# Crystals that contain copper: mean nearest-neighbour distance, density and bulk modulus

All values below are calculated results, not measurements: mean nearest-neighbour distance, density and bulk modulus of 8 crystals that contain copper, obtained with PET-OMat-S using UPET.

| crystal | mean nearest-neighbour distance (Å) | density (g/cm³) | bulk modulus (GPa) |
|---|---|---|---|
| NiCu2Ag3Sn2 (Pm) | 2.726 | 9.29 | 86.79 |
| CuSn4 (Ccce) | 2.794 | 7.15 | 44.84 |
| NiCu3Pt2 (P-3m1) | 2.584 | 13.46 | 184.84 |
| CoCu2Au3Sn6 (P-3m1) | 2.672 | 9.80 | 78.79 |
| CoNi5Cu2 (Pm) | 2.465 | 9.05 | 186.81 |
| Ti2AlCu (P4/mmm) | 2.757 | 5.08 | 116.31 |
| Ni3Cu2AgGe2 (Pmm2) | 2.527 | 8.95 | 131.76 |
| Co2Cu2Ag (R3m) | 2.548 | 9.19 | 142.02 |

Crystals with a larger mean nearest-neighbour distance tend to have a lower bulk modulus, though not without exceptions. Compare NiCu3Pt2 with Ni3Cu2AgGe2: mean nearest-neighbour distance 2.584 Å against 2.527 Å, so NiCu3Pt2 has the larger mean nearest-neighbour distance. Its bulk modulus, 184.84 GPa, is still higher than the 131.76 GPa of Ni3Cu2AgGe2. Of all entries, CoNi5Cu2 has the highest bulk modulus, at 186.81 GPa. CuSn4 has the lowest, at 44.84 GPa.